**Calculated effective electron mass and minimum direct gap for crystals of four elements**

What follows are calculated effective electron mass and minimum direct gap for 12 crystals of four elements. I did the calculations in VASP at the r2SCAN level. I should mention that the geometries were relaxed beforehand with PBE. The mean atomic mass is not something I calculated. It follows directly from the formula.

| crystal | structure | electron mass (mₑ) | minimum direct gap (eV) | mean atomic mass (u) |
|---|---|---|---|---|
| MgCdPb2O6 | R3 | 0.2 | 0.760 | 65 |
| HfSi4Ge6Sn | C222 | 0.2 | 0.455 | 70 |
| In2GeSnO7 | Cm | 0.2 | 2.204 | 48 |
| AlBiTeO2 | I4mm | 0.3 | 1.902 | 79 |
| ScTaPb2O6 | Pmm2 | 0.3 | 3.228 | 74 |
| MgZnAl4O8 | F-43m | 0.4 | 5.008 | 23 |
| Mg4HfSiO8 | C2/m | 0.4 | 4.047 | 31 |
| ZrHfGe2O8 | I-4m2 | 0.5 | 4.622 | 45 |
| SrSc2SnO6 | R3 | 0.6 | 3.791 | 39 |
| BaSrZr2O6 | Imm2 | 0.7 | 4.050 | 50 |
| CaMoGeO6 | P312 | 0.8 | 2.433 | 34 |
| TiSi2SnO8 | P3 | 3.0 | 4.009 | 29 |

There is a loose tendency for crystals with a higher mean atomic mass to have a smaller minimum direct gap. One case that goes against this is BaSrZr2O6 and CaMoGeO6: BaSrZr2O6 has the higher mean atomic mass of the two (50 u against 34 u), yet its minimum direct gap of 4.050 eV is larger than the 2.433 eV of CaMoGeO6. The minimum direct gap ranges from 0.455 eV for HfSi4Ge6Sn up to 5.008 eV for MgZnAl4O8.